# Minimum optical phonon frequency and mean nearest-neighbour distance of crystals of space group P4mm

For this exercise I calculated the minimum optical phonon frequency and mean nearest-neighbour distance of 14 crystals of space group P4mm with PBEsol, running the unnamed code, and collected the results in the table below. The mean atomic mass column is taken from the formula, not from the calculations.

| crystal | min. optical phonon at Γ (cm⁻¹) | mean nearest-neighbour distance (Å) | mean atomic mass (u) |
|---|---|---|---|
| Na2Au2TeSe | -67.13 | 2.897 | 107.7 |
| Ta2Si3Ge | 130.42 | 2.685 | 86.5 |
| CuAgIrRu | 96.93 | 2.621 | 116.2 |
| TiCuRhW | 162.71 | 2.595 | 99.5 |
| TaAlCoPt | 100.28 | 2.531 | 115.5 |
| Pt2SiGe | 82.87 | 2.482 | 122.7 |
| Ni2Ru2SiGe | 112.01 | 2.351 | 70.0 |
| Ni2Ir2SiGe | 75.92 | 2.346 | 100.4 |
| Zr2TaWN2 | 65.97 | 2.209 | 95.9 |
| CsNbO3 | 87.87 | 2.105 | 54.8 |
| ZrHfTi2N4 | 133.04 | 2.105 | 52.7 |
| Mg2ZnCdO4 | 92.64 | 2.095 | 36.3 |
| HfTiPb2O6 | 40.05 | 2.039 | 73.7 |
| HfV3CN3 | 96.22 | 2.023 | 48.2 |

As a rule, where the mean atomic mass is higher, the mean nearest-neighbour distance is larger too. There are exceptions, such as Pt2SiGe and Ta2Si3Ge: Pt2SiGe has the higher mean atomic mass (122.7 u against 86.5 u), yet its mean nearest-neighbour distance is smaller (2.482 Å against 2.685 Å).

The table lists the phonon frequencies. Where one of them is negative, the frequency is in fact imaginary, which shows that this form of the structure is not stable.